The table lists the volume per atom and minimum direct gap of 14 crystals that contain lead, all calculated with PBE in VASP.

```json
[
  {"crystal": "Sr2Ti3PbO9", "structure": "P4/mmm", "volume per atom (Å³)": 12.330, "minimum direct gap (eV)": 2.12},
  {"crystal": "SnPbB2O6", "structure": "R-3", "volume per atom (Å³)": 12.558, "minimum direct gap (eV)": 3.69},
  {"crystal": "CdSi2PbO7", "structure": "C2", "volume per atom (Å³)": 13.072, "minimum direct gap (eV)": 1.31},
  {"crystal": "SrSn2PbO6", "structure": "I-42m", "volume per atom (Å³)": 13.879, "minimum direct gap (eV)": 1.71},
  {"crystal": "CaZr2PbO6", "structure": "I-42m", "volume per atom (Å³)": 13.893, "minimum direct gap (eV)": 3.33},
  {"crystal": "ZrHfPb2O6", "structure": "Fm-3m", "volume per atom (Å³)": 14.501, "minimum direct gap (eV)": 2.37},
  {"crystal": "BaPbO2", "structure": "P4/mmm", "volume per atom (Å³)": 20.162, "minimum direct gap (eV)": 0.76},
  {"crystal": "MgPbSe2", "structure": "I4/mcm", "volume per atom (Å³)": 25.057, "minimum direct gap (eV)": 0.17},
  {"crystal": "SnPb6S7", "structure": "R-3m", "volume per atom (Å³)": 26.800, "minimum direct gap (eV)": 0.33},
  {"crystal": "ZnPbS2", "structure": "P3m1", "volume per atom (Å³)": 26.966, "minimum direct gap (eV)": 1.70},
  {"crystal": "Pb2Br2O", "structure": "Cmmm", "volume per atom (Å³)": 27.332, "minimum direct gap (eV)": 1.64},
  {"crystal": "CdPbTe2", "structure": "I4/mcm", "volume per atom (Å³)": 30.849, "minimum direct gap (eV)": 0.41},
  {"crystal": "SnPbTe2", "structure": "Pmm2", "volume per atom (Å³)": 34.499, "minimum direct gap (eV)": 0.22},
  {"crystal": "SnPb3Te4", "structure": "Cmmm", "volume per atom (Å³)": 34.816, "minimum direct gap (eV)": 0.46}
]
```

Crystals with a larger volume per atom tend to have a smaller minimum direct gap. One exception involves SnPb3Te4 and MgPbSe2. Although SnPb3Te4 has the larger volume per atom, with 34.816 Å³ against 25.057 Å³, its minimum direct gap of 0.46 eV is larger than that of MgPbSe2, 0.17 eV. With almost equal volume per atom (12.330 Å³ for Sr2Ti3PbO9, 12.558 Å³ for SnPbB2O6), the two crystals still reach quite different values of minimum direct gap, 2.12 eV and 3.69 eV. Sr2Ti3PbO9 has the smallest volume per atom of the set and SnPb3Te4 the largest, with 12.330 Å³ and 34.816 Å³.